### Volume per atom and formation energy of crystals that contain manganese

The values in this table were calculated, not taken from elsewhere: volume per atom and formation energy for 13 crystals that contain manganese, from PBE+U runs in VASP 6.6.1.

| crystal | volume per atom (Å³) | formation energy (eV/atom) |
|---|---|---|
| Na3LiMn8O16 (Pm) | 10.5 | -1.99 |
| VMn6HgO12 (P-1) | 10.8 | -1.89 |
| Mn3Fe4PbO12 (Immm) | 10.8 | -1.73 |
| BaMn7O12 (Im-3) | 10.9 | -2.10 |
| NaMnGe2O6 (C2/c) | 12.2 | -2.11 |
| Nd2MnRhO6 (P2_1/c) | 12.4 | -2.73 |
| VMnBi2O6 (C2/c) | 13.0 | -1.95 |
| SrMnCr4O8 (Imm2) | 13.4 | -2.21 |
| Sr2MnCr3O8 (P2_1) | 14.3 | -2.37 |
| Ba2NaMn3O6 (Fmmm) | 15.3 | -2.19 |
| KNaMnF5 (C2/m) | 15.5 | -2.94 |
| CsMnCdF6 (Imma) | 18.3 | -2.80 |
| RbMnHg3F9 (P-6c2) | 20.6 | -2.13 |

In terms of formation energy, Mn3Fe4PbO12 was at the top with -1.73 eV/atom and KNaMnF5 at the bottom with -2.94 eV/atom. There was a general tendency for a higher formation energy to go with a smaller volume per atom. RbMnHg3F9 and Nd2MnRhO6 did not fit this. The formation energy of RbMnHg3F9 was higher (-2.13 eV/atom against -2.73 eV/atom), but its volume per atom was larger, 20.6 Å³ against 12.4 Å³. For the 3 crystals that contain fluorine, the formation energy averaged -2.62 eV/atom, compared with -2.13 eV/atom for the remaining ones. Similar formation energy did not mean similar volume per atom here: BaMn7O12 and RbMnHg3F9 had -2.10 eV/atom and -2.13 eV/atom, but 10.9 Å³ and 20.6 Å³.

Some of these crystals exist only on paper, and calculations like these did not tell whether all of them can be made.